Screening results: mean nearest-neighbour distance, elastic constant C11 and elastic constant C12 for crystals with the zinc-blende structure that contain germanium

The table below lists the mean nearest-neighbour distance, elastic constant C11 and elastic constant C12 of 6 crystals with the zinc-blende structure that contain germanium, all calculated with MACE-MPA-0 in MACE.

```
crystal  mean nearest-neighbour distance (Å)  C11 (GPa)  C12 (GPa)
GePb                                  2.7537       39.2      25.04
GeSn                                  2.6447       69.8      43.33
GaGe                                  2.5088       47.8      38.49
TaGe                                  2.5051       81.4      73.50
SiGe                                  2.4157      115.4      55.10
GeC                                   2.0023      281.3     130.78
```

GePb stands out with the largest mean nearest-neighbour distance in the table (2.7537 Å), and GeC has the smallest mean nearest-neighbour distance (2.0023 Å). Crystals with a higher elastic constant C11 mostly have a smaller mean nearest-neighbour distance, though the trend is not strict. An exception to this trend shows up with GeSn and GaGe. Although GeSn has the higher elastic constant C11 of the two (69.8 GPa against 47.8 GPa), its mean nearest-neighbour distance is larger, at 2.6447 Å against 2.5088 Å.